Calculated values of surface energy and mean nearest-neighbour distance for films with (100) faces that contain oxygen

I computed the surface energy and mean nearest-neighbour distance of 10 films with (100) faces that contain oxygen at the MACE-MPA-0 level with MACE 0.3.16, and the table below summarizes the values.

| crystal | crystal structure | film | surface energy (J/m²) | mean nearest-neighbour distance (Å) |
|---|---|---|---|---|
| MgSiO3(100) | C2/m | 6.3 Å | 0.190 | 1.729 |
| ZrGeO4(100) | Cmmm | 13.1 Å | 0.660 | 1.930 |
| BaSrCa2Sb2O(100) | I4mm | 7.2 Å | 0.771 | 2.772 |
| HfTiO4(100) | P-42_1m | 4.8 Å | 0.794 | 1.870 |
| SrBiBrO2(100) | Cmcm | 11.7 Å | 0.855 | 2.435 |
| NbVO4(100) | P-42_1m | 9.4 Å | 0.924 | 1.931 |
| BaSrHf2O6(100) | I-42m | 5.8 Å | 0.974 | 2.111 |
| Gd2CuO4(100) | I4/mmm | 7.7 Å | 1.087 | 2.094 |
| SnSiO4(100) | Pmn2_1 | 9.0 Å | 1.100 | 1.828 |
| La2Si3N4O3(100) | P-42_1m | 3.9 Å | 1.509 | 1.811 |

The mean nearest-neighbour distances show no clear dependence on the surface energies in this table. Of the crystals in the table, La2Si3N4O3(100) has the highest surface energy (1.509 J/m²) and MgSiO3(100) the lowest (0.190 J/m²).